## Maximum shift of a host atom, defect formation energy and outward shift of the neighbours: values for cobalt vacancies

The following entries cover 6 cobalt vacancies. Their maximum shift of a host atom, defect formation energy and outward shift of the neighbours are calculated values, obtained with LDA in the unnamed plane-wave code.

| crystal | crystal structure | defect | max. shift of a host atom (Å) | defect formation energy (eV) | mean outward shift of neighbours (Å) |
|---|---|---|---|---|---|
| KCoO2 | P4/nmm | Co vacancy, cell of 31 atoms | 0.6 | 2.9 | 0.6 |
| CoPdTe4 | P2/m | Co vacancy, cell of 23 atoms | 0.3 | 1.3 | 0.2 |
| CoO | R-3m | Co vacancy, cell of 27 atoms | 0.2 | -2.4 | 0.1 |
| Co2P | I4/mmm | Co vacancy, +1.5% biaxial strain in the (001) plane, cell of 23 atoms | 0.1 | 1.7 | 0.0 |
| Co | fcc | Co vacancy, cell of 26 atoms | 0.0 | 2.1 | 0.0 |
| CoNi3Si8 | P4/mmm | Co vacancy, cell of 47 atoms | 0.1 | 3.6 | -0.1 |

At one end of the range stands the Co vacancy in KCoO2, with an outward shift of the neighbours of 0.6 Å. At the other stands the Co vacancy in CoNi3Si8, with -0.1 Å. On the whole, the outward shift of the neighbours is larger where the maximum shift of a host atom is larger. The tendency does not hold for the Co vacancy in CoNi3Si8 and the Co vacancy in Co. With a maximum shift of a host atom of 0.1 Å, the Co vacancy in CoNi3Si8 exceeds the Co vacancy in Co (0.0 Å), while its outward shift of the neighbours of -0.1 Å is smaller than the 0.0 Å of the Co vacancy in Co. The defects are neutral, and their energies are for atoms exchanged with the pure elements.